### Crystals with the Heusler structure and their lattice parameter a and Fermi velocity

This table covers 8 crystals with the Heusler structure. Their lattice parameter a and Fermi velocity were calculated with vdW-DF-cx using VASP.

| crystal | a (Å) | mean Fermi velocity (×10⁵ m/s) |
|---|---|---|
| CrCo2Si | 5.578 | 1.8 |
| Co2WSi | 5.751 | 2.0 |
| Lu2MgIn | 7.271 | 3.6 |
| Lu2MgGa | 7.052 | 3.9 |
| Lu2MgAl | 7.116 | 4.3 |
| ScZn2Au | 6.336 | 6.6 |
| InNi2Sn | 6.253 | 8.1 |
| LiZn2Au | 6.153 | 12.6 |

Lu2MgIn shows the largest lattice parameter a in the table (7.271 Å), while CrCo2Si shows the smallest (5.578 Å). Sorting the table by lattice parameter a does not bring the Fermi velocities into any clear order. Split by whether they contain lutetium, the crystals give mean lattice parameters a of 7.146 Å for the 3 that do and 6.014 Å for the others.